For this exercise we take 7 films with (100) faces and tabulate their band gap and ionisation energy. Every value was calculated with LDA, using CP2K. All geometries were taken from earlier relaxations with HSE06.

| crystal | crystal structure | film | band gap (eV) | ionisation energy (eV) |
|---|---|---|---|---|
| Cd2SiSnP4(100) | I-4 | 8.6 Å | 0.8 | 5.2 |
| GeSn4Te5(100) | I4 | 19.7 Å | 0.7 | 4.7 |
| Mg2CdSeS2(100) | Cmc2_1 | 18.5 Å | 2.2 | 6.2 |
| Ga2In3P5(100) | I-4m2 | 4.0 Å | 1.3 | 5.5 |
| ZnAlNO(100) | Pca2_1 | 5.5 Å | 2.1 | 5.7 |
| Zn2GaNO2(100) | Cmc2_1 | 4.8 Å | 1.7 | 5.8 |
| AlAgHg2S4(100) | I-42m | 5.8 Å | 1.9 | 6.3 |

The band gap and the ionisation energy broadly rise together: the crystals with a larger band gap are, for the most part, those with a higher ionisation energy. Compare Mg2CdSeS2(100) with AlAgHg2S4(100). The band gap of Mg2CdSeS2(100) is larger (2.2 eV against 1.9 eV), while its ionisation energy is lower (6.2 eV against 6.3 eV).